## Results for crystals that contain germanium: mean nearest-neighbour distance, formation energy, band gap and effective electron mass

The following 9 crystals that contain germanium were calculated with r2SCAN in the unnamed plane-wave code. The table gives their mean nearest-neighbour distance, formation energy, band gap and effective electron mass. The calculations say nothing about whether all of these crystals can be made, and some of them exist only on paper.

| crystal | mean nearest-neighbour distance (Å) | formation energy (eV/atom) | band gap (eV) | electron mass (mₑ) |
|---|---|---|---|---|
| Ge3As4 (P31c) | 2.4529 | 0.1151 | 0.31 | 0.3 |
| Zn2SiGeSb4 (I-4) | 2.6136 | -0.0377 | 0.38 | 0.1 |
| BeAg2GeS4 (I-4) | 2.2409 | -0.5536 | 1.96 | 0.2 |
| Ge2CO6 (C222) | 1.5343 | -1.3486 | 4.25 | 0.5 |
| MgGeSnO5 (Amm2) | 1.9306 | -2.0426 | 2.63 | 0.3 |
| HfSiGeSnO8 (Cmm2) | 1.8614 | -2.4566 | 2.89 | 0.4 |
| Mg2GeO4 (P-3m1) | 1.8484 | -2.4956 | 4.30 | 0.4 |
| Si4GeSnO12 (C222) | 1.6334 | -2.5079 | 4.34 | 0.8 |
| HfGeO4 (I4_1/amd) | 1.8038 | -2.8079 | 5.06 | 0.5 |

Ranked by formation energy, the crystals largely fall in the reverse order in band gap, but the match is not exact. The tendency does not hold for Ge2CO6 and MgGeSnO5. Although Ge2CO6 has a higher formation energy (-1.3486 eV/atom against -2.0426 eV/atom), its band gap is larger (4.25 eV against 2.63 eV). The largest and smallest values of band gap are found for HfGeO4 (5.06 eV) and Ge3As4 (0.31 eV) respectively.